## Point defects in crystals that contain germanium, calculated distance to the site's neighbours and change in volume per atom

Calculated values of distance to the site's neighbours and change in volume per atom for 11 point defects in crystals that contain germanium follow. Method: rev-vdW-DF2. Program: VASP.

```
crystal      crystal structure                                             defect  mean distance to neighbours (Å)  change in volume (%)
GeSb2Te4                   R3m                         Be-doped, cell of 28 atoms                            3.054                 -1.98
ScGe2SbTe5                P3m1                                              5% Cl                            3.033                 -0.22
GeSnSeS                 Pmn2_1                                             25% Sb                            2.942                  5.22
La2GeI2                   R-3m                                             25% Te                            3.134                 -1.19
Ge2As2Te5                P-3m1                                             25% Si                            2.908                 -1.64
GeSe2                CdI2 type                                            12.5% P                            2.478                  1.72
Ge                        R-3m  12.5% Ga, +1.6% biaxial strain in the (111) plane                            2.490                 -0.47
GeBi2Sb2Te7               P3m1                          I-doped, cell of 36 atoms                            3.297                  1.06
In2GeTe4                   R3m                                           6.25% Br                            3.184                  0.86
GeSb2Se4                   R3m                                             25% Ti                            2.673                 -3.32
GeSe                      Pnma                                             25% Al                            2.493                 -0.25
```

No clear link between distance to the site's neighbours and change in volume per atom appears here. The change in volume per atom is largest for GeSnSeS with 25% Sb and smallest for GeSb2Se4 with 25% Ti, at 5.22 % and -3.32 %.